### Table of band gap and effective electron mass for crystals that contain boron

The band gap and effective electron mass were calculated for 13 crystals that contain boron. The method is PBEsol. The program is VASP 6.6.1.

| crystal | structure | band gap (eV) | electron mass (mₑ) |
|---|---|---|---|
| SrGaBO4 | Pnma | 3.674 | 0.42 |
| TiCdB2O6 | R-3 | 2.760 | 2.09 |
| Al3BAs4 | Amm2 | 0.396 | 0.13 |
| Ga2B2PN3 | P3m1 | 0.791 | 0.28 |
| BPO4 | P1 | 5.446 | 0.81 |
| Na3BSe3 | C2/c | 1.969 | 1.34 |
| B2AsPO8 | I-4 | 4.809 | 1.01 |
| Ga2B2PN3 | Amm2 | 0.500 | 0.25 |
| ScIn2B3N6 | P31m | 1.606 | 0.49 |
| B4P3N | Pmm2 | 0.502 | 0.36 |
| ScBN2 | Pna2_1 | 1.802 | 0.93 |
| AlB5As2P4 | Cm | 0.600 | 0.30 |
| TiHgB2O6 | R-3 | 2.137 | 1.02 |

Crystals with a larger band gap mostly have a larger effective electron mass. BPO4 is an exception. Its band gap is larger than that of Na3BSe3 (5.446 eV against 1.969 eV). But its effective electron mass is smaller: 0.81 mₑ against 1.34 mₑ.

The largest value of the effective electron mass is 2.09 mₑ, for TiCdB2O6. The smallest is 0.13 mₑ, for Al3BAs4. Mean effective electron mass of the 5 crystals that contain oxygen: 1.07 mₑ. Mean effective electron mass of the others: 0.51 mₑ.

With PBEsol, band gaps usually come out smaller than measured. Whether all of these crystals can be made is not settled by these calculations. Some are only on paper.